Distance to the site's neighbours, change in volume per atom and maximum gap near the Fermi level for tin-doped crystals

The following values are calculated, not measured: distance to the site's neighbours, change in volume per atom and maximum gap near the Fermi level for 9 tin-doped crystals, obtained with PBEsol in the unnamed code.

| crystal | crystal structure | defect | mean distance to neighbours (Å) | change in volume (%) | max. gap near the Fermi level (eV) |
|---|---|---|---|---|---|
| Pb3O4 | Pbam | Sn-doped, cell of 28 atoms | 2.12 | −1.57 | 0.9 |
| GaAlSb2 | I-42d | Sn-doped, cell of 32 atoms | 2.63 | 0.05 | 0.6 |
| B3Sb2P | P3m1 | Sn-doped, +1% biaxial strain in the (0001) plane, cell of 24 atoms | 2.25 | 0.53 | 0.3 |
| Hf2CN4 | P-3m1 | Sn-doped, cell of 28 atoms | 2.09 | 0.80 | 1.6 |
| HfTi3O8 | Immm | Sn-doped, cell of 36 atoms | 2.06 | 1.47 | 2.1 |
| ZnSiP2 | I-42d | Sn-doped, cell of 32 atoms | 2.47 | 2.23 | 1.2 |
| GaInN2 | Cm | Sn-doped, cell of 36 atoms | 2.10 | 2.24 | 0.2 |
| Na2Al3AgO6 | C2/m | Sn-doped, cell of 48 atoms | 2.08 | 3.80 | 1.8 |
| Zn2PN3 | Cmc2_1 | Sn-doped, cell of 36 atoms | 2.01 | 3.96 | 2.2 |

The largest distance to the site's neighbours in the table belongs to Sn-doped GaAlSb2 (2.63 Å), and the smallest to Sn-doped Zn2PN3 (2.01 Å). There is a general tendency for the maximum gap near the Fermi level to be smaller in crystals whose distance to the site's neighbours is larger, with some departures. Compare Sn-doped ZnSiP2 with Sn-doped GaInN2. The distance to the site's neighbours is 2.47 Å for Sn-doped ZnSiP2 and 2.10 Å for Sn-doped GaInN2, so it is larger for Sn-doped ZnSiP2, yet the maximum gap near the Fermi level of Sn-doped ZnSiP2, 1.2 eV, is larger than the 0.2 eV of Sn-doped GaInN2. A mean distance to the site's neighbours of 2.07 Å is found for the 3 crystals that contain nitrogen, compared with 2.27 Å for the remainder. Sn-doped Hf2CN4 and Sn-doped GaInN2 have nearly the same distance to the site's neighbours (2.09 Å and 2.10 Å), but clearly different maximum gaps near the Fermi level (1.6 eV and 0.2 eV).